# Point defects in crystals that contain platinum: density of states near the Fermi level and defect formation energy

For 21 point defects in crystals that contain platinum, the density of states near the Fermi level and defect formation energy were obtained from PBEsol calculations carried out with VASP, and the results are collected in the following table.

\begin{tabular}{lrrrr}
\hline
crystal & crystal structure & defect & DOS within 0.4 eV of the Fermi level (states/eV per atom) & defect formation energy (eV) \\
\hline
PdPt3Si2Ge2 & Pm & Ge vacancy (next to 1 Pd, 5 Pt and 2 Si), cell of 31 atoms & 0.252 & 1.11 \\
PtRuO4 & Cmmm & O vacancy (next to 1 Pt and 2 Ru), cell of 23 atoms & 0.523 & 2.90 \\
Ni5Pt2IrSi8 & Pm & Pt-on-Ni antisite (site 2 of 5), cell of 32 atoms & 0.260 & -0.27 \\
Al2Pt & antifluorite & O interstitial, cell of 25 atoms & 0.357 & -1.52 \\
PdPtSi & I-4m2 & Si vacancy, cell of 23 atoms & 0.276 & 2.32 \\
AlPt3 & P4/mbm & Al vacancy, cell of 31 atoms & 0.634 & 1.08 \\
Nb3Pt & Pm-3n & H interstitial, cell of 33 atoms & 0.992 & -0.03 \\
TiPtSi2 & Pm & Pt-on-Ti antisite (site 2 of 4), cell of 32 atoms & 0.561 & -0.83 \\
Al4Ni3Pt & P4/mmm & Al-on-Pt antisite, cell of 32 atoms & 0.378 & 1.74 \\
PtRh5B6 & R32 & Rh vacancy (site 1 of 2), cell of 23 atoms & 0.305 & 2.86 \\
Ni3PtSi4 & Amm2 & O interstitial, cell of 33 atoms & 0.281 & -0.63 \\
Al3Pt2 & P-3m1 & Al vacancy (11-fold site), cell of 29 atoms & 0.264 & 1.22 \\
SrPtGe3 & I4mm & Sr vacancy, cell of 24 atoms & 0.355 & 3.45 \\
PtSi & Pnma & Pt interstitial, cell of 33 atoms & 0.243 & 3.46 \\
PdPt3Si3Ge & Pm & Si vacancy (next to 2 Pd, 4 Pt and 2 Si), cell of 31 atoms & 0.241 & 1.32 \\
Ni2Pt2Si3Ge & Pm & Si vacancy (next to 4 Ni and 1 Pt), cell of 31 atoms & 0.267 & 1.60 \\
Pt7Sb & Fm-3m & Pt-on-Sb antisite, cell of 32 atoms & 1.188 & 0.33 \\
AlPt5P & P4/mmm & Al-on-P antisite, cell of 28 atoms & 0.267 & -0.29 \\
GaInPt & half-Heusler & Pt-on-In antisite, cell of 24 atoms & 0.354 & 0.54 \\
ZnAgPt2 & P4/mmm & Zn-on-Pt antisite, cell of 32 atoms & 0.397 & -0.54 \\
PtTe & R-3m & N interstitial, cell of 29 atoms & 0.446 & 2.77 \\
\hline
\end{tabular}

The density of states near the Fermi level ranges from 0.241 states/eV per atom for the Si vacancy in PdPt3Si3Ge to 1.188 states/eV per atom for the Pt-on-Sb antisite in Pt7Sb. Knowing the density of states near the Fermi level of a crystal in the table gives little indication of its defect formation energy. Although the density of states near the Fermi level of the Si vacancy in PdPtSi (0.276 states/eV per atom) is close to that of the O interstitial in Ni3PtSi4 (0.281 states/eV per atom), the two differ markedly in defect formation energy, with 2.32 eV and -0.63 eV. All defects considered are neutral, with energies given for atoms exchanged with the pure elements.